Computed onset of strong absorption, energy of the first bright exciton and exciton binding energy for crystals of three elements

The table lists the onset of strong absorption, energy of the first bright exciton and exciton binding energy of 9 crystals of three elements, calculated with G0W0+BSE in VASP. Structure relaxation had been done earlier with HSE06.

```
crystal                    onset of absorption above 10 per μm (eV)  first bright exciton (eV)  binding energy of the lowest direct exciton (eV)
CsCdF3 (cubic perovskite)                                      6.15                        6.4                                              1.12
GeSnO4 (I-4)                                                   5.16                        5.2                                              1.22
Li3NbO4 (I-43m)                                                5.37                        5.3                                              1.33
RbCdF3 (cubic perovskite)                                      6.36                        6.6                                              1.35
KCdF3 (cubic perovskite)                                       6.38                        6.6                                              1.51
NaCdF3 (cubic perovskite)                                      6.02                        6.2                                              1.62
GeCO4 (I-4)                                                    7.42                        7.5                                              1.64
TiGeO4 (I-4)                                                   5.71                        5.9                                              2.29
VTlF8 (Amm2)                                                   3.55                        3.6                                              2.43
```

A higher energy of the first bright exciton tended to go with a higher onset of strong absorption. The highest onset of strong absorption in the table belonged to GeCO4 (7.42 eV), the lowest to VTlF8 (3.55 eV). Replacing one element by the next in its group did not shift the onset of strong absorption the same way each time, as NaCdF3 6.02 eV, KCdF3 6.38 eV, RbCdF3 6.36 eV, CsCdF3 6.15 eV showed.